# A table of net spin moments per atom for crystals of space group P4/mmm

We calculated the net spin moments per atom of 6 crystals of space group P4/mmm with PBE, using SIESTA, and list them in the table. The crystal structures had been relaxed beforehand with a different method, PBEsol. Unlike the other columns, the mean atomic mass is not calculated but taken from the chemical formula.

```
crystal   mean atomic mass (u)  net moment per atom (μB)
Mn2ZnPd                     70                     0.000
Fe5Co4Ni                    57                     2.146
Fe6CoNi5                    57                     1.681
Fe6CoPd5                    77                     1.703
CoNi6Cu                     59                     0.666
Fe6CoPt5                   114                     1.688
```

Of the crystals in the table, Fe5Co4Ni has the largest net spin moment per atom, at 2.146 μB, while Mn2ZnPd has the smallest, at 0.000 μB. Sorting the crystals by net spin moment per atom leaves their mean atomic mass without any recognisable pattern. Going down the group in the series Fe6CoNi5 1.681 μB, Fe6CoPd5 1.703 μB, Fe6CoPt5 1.688 μB, the net spin moment per atom does not change in one direction. For Fe6CoPd5 and Fe6CoPt5, the net spin moments per atom nearly agree at 1.703 μB and 1.688 μB, while the mean atomic masses, 77 u and 114 u, are clearly apart.